### Overview of maximum atomic spin moments in crystals of space group I4/m

For 6 crystals of space group I4/m, we calculated the maximum atomic spin moments with r2SCAN+SOC in VASP, and the results are collected below. The geometries used here come from an earlier relaxation with r2SCAN. The column for mean atomic mass is derived from the formula alone and is not a calculated result.

| crystal | max. spin moment of an atom (μB) | mean atomic mass (u) |
|---|---|---|
| Ca2LiRuO6 | 0.73 | 28 |
| CrPd4 | 3.51 | 96 |
| Sr2LiRuO6 | 0.71 | 38 |
| Sr2ZrRuO6 | 1.46 | 46 |
| Co4W | 1.46 | 84 |
| Sr2CaRuO6 | 1.41 | 41 |

A larger maximum atomic spin moment tends to go with a higher mean atomic mass, although not in every case. Comparing Ca2LiRuO6 and Sr2LiRuO6 shows an exception. The maximum atomic spin moment is larger for Ca2LiRuO6 (0.73 μB) than for Sr2LiRuO6 (0.71 μB). The mean atomic mass, however, is lower for Ca2LiRuO6 (28 u) than for Sr2LiRuO6 (38 u). In this set, Sr2LiRuO6 has the smallest maximum atomic spin moment, at 0.71 μB, and CrPd4 the largest maximum atomic spin moment, at 3.51 μB.